Below are 13 crystals of space group Cm that contain phosphorus. The density and band gap shown for them are LDA results from the unnamed code.

```
crystal       density (g/cm³)  band gap (eV)
Al6As3P2N                 3.4          0.307
Al4Ga2As3P2N              4.0          0.000
Li3PSe3S                  3.2          1.943
B4PN3                     3.4          0.993
AlGa5As3P2N               5.0          0.000
B2PN                      3.3          1.050
Al3In5P4N4                4.9          0.000
GaAlP2                    3.3          1.506
Ga6As3P2N                 5.2          0.000
Li3PSeS3                  2.5          2.436
B4P3N                     3.1          0.375
Nb4AsP3                   7.1          0.000
AlGa2InAsP3               4.3          1.183
```

Put the band gap next to the density. Where the band gap is larger, the density is mostly lower. Compare AlGa2InAsP3 with B4P3N. The band gap is 1.183 eV for AlGa2InAsP3 and 0.375 eV for B4P3N. The density is 4.3 g/cm³ for AlGa2InAsP3 and 3.1 g/cm³ for B4P3N. So here the trend breaks, since the density of AlGa2InAsP3 is higher. 6 of the crystals contain arsenic. Their average density comes to 4.8 g/cm³. The other crystals average 3.4 g/cm³. In the table, Nb4AsP3 has the highest density. That value is 7.1 g/cm³. At the other end sits Li3PSeS3, with 2.5 g/cm³.

Measured volumes are usually a little larger than those from LDA. So densities from LDA are slightly too high.